### Formation energy and lattice parameter b for a set of crystals of space group P2_1/m

This table holds the formation energy and lattice parameter b that I calculated for 8 crystals of space group P2_1/m. The calculations were done with optB88-vdW in CP2K. The mean atomic mass is given by the formula and was not part of the calculations.

```
crystal    formation energy (eV/atom)  mean atomic mass (u)   b (Å)
HfTiBr2N2                     -1.8855                  69.0  3.4870
Si2GeN4                       -0.8272                  26.4  2.9840
Si2PbN4                       -0.3263                  45.6  3.1238
W2Te3Se                       -0.1379                 138.2  3.5025
HfTiN2Cl2                     -2.0159                  54.2  3.3929
Si2SnN4                       -0.6145                  33.0  3.0861
Re2Te3Se                       0.0443                 139.0  3.5229
Mo2Te3Se                      -0.2953                 108.9  3.4935
```

If I sort the table by lattice parameter b, it is also sorted by mean atomic mass. Of all the crystals, Re2Te3Se has the largest lattice parameter b, at 3.5229 Å, and Si2GeN4 has the smallest, at 2.9840 Å.